Films with (001) faces, calculated density of states near the Fermi level and surface energy

VASP calculations with PBEsol provided the density of states near the Fermi level and surface energy of the 11 films with (001) faces in the table.

```
crystal        crystal structure    film  DOS within 0.2 eV of the Fermi level (states/eV per atom)  surface energy (J/m²)
Y(001)                       fcc   5.0 Å                                                        2.8                    1.0
Pd(001)                      fcc   3.9 Å                                                        2.1                    1.9
Fe3Co2(001)               I4/mmm  14.1 Å                                                        0.9                    2.9
LuNi4P2(001)            P4_2/mnm   8.9 Å                                                        0.7                    2.1
W3Mo2(001)                  C2/m  14.9 Å                                                        0.7                    3.7
Al4Ni3(001)                 C2/m  13.5 Å                                                        0.5                    1.6
LaNiBN(001)               P4/nmm  22.1 Å                                                        0.5                    1.0
CoNiSiGe(001)               P2_1   9.1 Å                                                        0.5                    1.3
GaMo4S8(001)               F-43m   4.8 Å                                                        0.4                    0.6
In2Te(001)                  C2/m  12.6 Å                                                        0.3                    0.2
Mg2ZnSi2(001)               P2/c  13.3 Å                                                        0.2                    0.8
```

The density of states near the Fermi level ranges from 0.2 states/eV per atom for Mg2ZnSi2(001) to 2.8 states/eV per atom for Y(001). In general, the density of states near the Fermi level is higher where the surface energy is higher.

LuNi4P2(001) departs from this tendency: its surface energy is higher than that of Y(001) (2.1 J/m² against 1.0 J/m²), yet its density of states near the Fermi level is lower (0.7 states/eV per atom against 2.8 states/eV per atom). W3Mo2(001) and Pd(001) also run counter to the tendency. Although W3Mo2(001) has the higher surface energy, at 3.7 J/m² compared with 1.9 J/m², its density of states near the Fermi level of 0.7 states/eV per atom is lower than the 2.1 states/eV per atom of Pd(001).